**Calculated minimum direct gaps of crystals that contain selenium**

Below you will find 13 crystals that contain selenium, together with their minimum direct gaps. These numbers were calculated using ABINIT and G0W0@LDA. These calculations start from crystal structures that had been relaxed with another method, namely PBEsol. Bear in mind that the mean atomic mass needs no calculation of this kind, since it comes straight from the formula.

| crystal | mean atomic mass (u) | minimum direct gap (eV) |
|---|---|---|
| Mg2SeS (P4/mmm) | 39.91 | 3.6 |
| BeSe (NiAs type) | 43.99 | 3.1 |
| RbLiSe (P4/nmm) | 57.13 | 3.8 |
| SrZrSeO2 (P4/mmm) | 57.96 | 3.4 |
| Mg3Te2Se (P3m1) | 67.85 | 3.0 |
| Cu2Se (Pn-3m) | 68.69 | 2.6 |
| ZnCdSeS (P3m1) | 72.21 | 1.2 |
| Cd2SeS (P-4m2) | 83.96 | 1.4 |
| Zn2TeSe (P3m1) | 84.33 | 1.2 |
| MgCd2Te2Se (P3m1) | 97.22 | 1.5 |
| ZrHfSe4 (P-4m2) | 97.60 | 0.6 |
| BaSe (rock salt) | 108.15 | 3.1 |
| HgPbSeS (P3m1) | 129.71 | 0.6 |

Averaged over the 3 crystals that contain cadmium, the minimum direct gap is 1.4 eV, compared with 2.5 eV for the remaining crystals. As a rule, crystals with a larger minimum direct gap have a lower mean atomic mass, though there are exceptions. Not every pair follows this. The mean atomic mass of BaSe (108.15 u) is higher than that of ZnCdSeS (72.21 u), even though BaSe has a larger minimum direct gap, 3.1 eV against 1.2 eV.